# Minimum direct gap, mean nearest-neighbour distance and ionisation energy of films that contain nitrogen

Here are 11 films that contain nitrogen. We calculated their minimum direct gap, mean nearest-neighbour distance and ionisation energy with LDA, using CP2K 2026.2.

\begin{tabular}{lrrrrr}
\hline
crystal & crystal structure & film & minimum direct gap (eV) & mean nearest-neighbour distance (Å) & ionisation energy (eV) \\
\hline
RbC2N3(100) & – & 9 Å, N at the surface & 4.3 & 1.4768 & 6.5 \\
AlN(001) & rock salt & 12.2 Å & 3.8 & 1.9941 & 4.9 \\
GaAlN2(11-20) & P3m1 & 6.3 Å & 2.3 & 1.8256 & 6.1 \\
Si3N4(0001) & P6\_3/m & 7.3 Å & 1.9 & 1.6658 & 6.1 \\
CdSiN2(010) & Pna2\_1 & 10.0 Å & 1.9 & 1.8237 & 6.0 \\
AlGa2N3(010) & Immm & 8.3 Å & 1.6 & 2.0415 & 4.8 \\
Sc2Al4Ga3N9(010) & – & 14 Å, Sc at the surface & 1.6 & 1.9035 & 3.6 \\
AlGaB2N4(11-20) & P3m1 & 4.3 Å & 1.5 & 1.5691 & 5.2 \\
Al5Ga3In2N10(11-20) & – & 8 Å, In at the surface & 1.5 & 1.8736 & 5.5 \\
Al2PN(11-20) & P3m1 & 8.7 Å & 1.1 & 1.9604 & 5.1 \\
Ge3N4(0001) & P6\_3/m & 7.7 Å & 1.0 & 1.7673 & 6.1 \\
\hline
\end{tabular}

Put the ionisation energy next to the mean nearest-neighbour distance. Mostly, when one goes up, the other goes down. Here's an exception. The ionisation energy of GaAlN2(11-20), 6.1 eV, is higher than the 5.2 eV of AlGaB2N4(11-20). Even so, the mean nearest-neighbour distance of GaAlN2(11-20) is larger: 1.8256 Å, where AlGaB2N4(11-20) has 1.5691 Å. Compare AlGaB2N4(11-20) and Al2PN(11-20). The ionisation energy is almost the same, 5.2 eV and 5.1 eV. The mean nearest-neighbour distance isn't: 1.5691 Å against 1.9604 Å.